# Young's modulus, Poisson's ratio, mean nearest-neighbour distance and longitudinal speed of sound of crystals of space group I-42m

The Young's modulus, Poisson's ratio, mean nearest-neighbour distance and longitudinal speed of sound of 11 crystals of space group I-42m in this table come from SevenNet-l3i5 calculations in SevenNet.

```
crystal	Young's modulus (GPa)	Poisson's ratio	mean nearest-neighbour distance (Å)	longitudinal speed of sound (km/s)
ZnCdHg2Te4	36	0.3324	2.76	2.88
Zn4TeSe2S	57	0.3345	2.44	4.16
K2NaSbS4	10	0.3974	2.66	2.79
Ba6SiGeO10	87	0.2875	2.17	4.48
Fe2Co5NiPt8	146	0.3928	2.56	4.32
TiFeCu2Se4	31	0.3961	2.44	3.54
ZrCdCu2Se4	31	0.4033	2.51	3.59
Al4CSN2	183	0.3004	1.98	9.17
Al4CN2O	223	0.2826	1.92	9.67
Th4As3PTe4	62	0.3509	3.07	3.42
Th4AsP3Te4	59	0.3655	3.03	3.49
```

The largest mean nearest-neighbour distance belongs to Th4As3PTe4 (3.07 Å), the smallest to Al4CN2O (1.92 Å). A smaller mean nearest-neighbour distance is mostly found in crystals whose longitudinal speed of sound is higher.

An exception: Fe2Co5NiPt8 has a higher longitudinal speed of sound than TiFeCu2Se4 (4.32 km/s against 3.54 km/s), while its mean nearest-neighbour distance is larger (2.56 Å against 2.44 Å). The tendency also fails for Th4As3PTe4 and K2NaSbS4. With 3.42 km/s against 2.79 km/s, Th4As3PTe4 has the higher longitudinal speed of sound, while its mean nearest-neighbour distance is larger: 3.07 Å against 2.66 Å. The longitudinal speed of sound barely separates TiFeCu2Se4 from Th4AsP3Te4 (3.54 km/s, 3.49 km/s). The mean nearest-neighbour distance does: 2.44 Å for TiFeCu2Se4, 3.03 Å for Th4AsP3Te4. Whether each of these crystals can be made is beyond what these calculations show. Some are known only on paper.